Calculated maximum gap near the Fermi level and distance to the site's neighbours: point defects in crystals that contain hafnium

The table lists maximum gap near the Fermi level and distance to the site's neighbours for 6 point defects in crystals that contain hafnium, calculated with PBE in CP2K.

\begin{tabular}{lrrrr}
\hline
crystal & crystal structure & defect & max. gap near the Fermi level (eV) & mean distance to neighbours (Å) \\
\hline
HfS2 & – & Br-doped, sheet, cell of 36 atoms & 1.4 & 2.854 \\
HfTiO4 & F-43m & Ag-doped, cell of 24 atoms & 3.6 & 2.019 \\
Hf2GeSnO8 & Immm & Sc-doped, cell of 36 atoms & 1.8 & 2.108 \\
HfTeSe & – & 25\% P, sheet & 0.2 & 2.556 \\
HfGeO4 & Cmmm & 6.25\% F, −0.8\% biaxial strain in the (010) plane & 1.9 & 2.085 \\
HfSe2 & – & Ti-doped, sheet, cell of 36 atoms & 0.5 & 2.605 \\
\hline
\end{tabular}

Maximum gap near the Fermi level ranges from 0.2 eV for HfTeSe with 25% P to 3.6 eV for Ag-doped HfTiO4. Crystals with a larger distance to the site's neighbours mostly have a smaller maximum gap near the Fermi level. Against the tendency: distance to the site's neighbours 2.854 Å for Br-doped HfS2 and 2.556 Å for HfTeSe with 25% P, maximum gap near the Fermi level 1.4 eV and 0.2 eV. The maximum gap near the Fermi level of Br-doped HfS2 is thus larger despite its larger distance to the site's neighbours. Of the crystals listed, 3 contain oxygen. Their mean maximum gap near the Fermi level is 2.4 eV, against 0.7 eV for the others.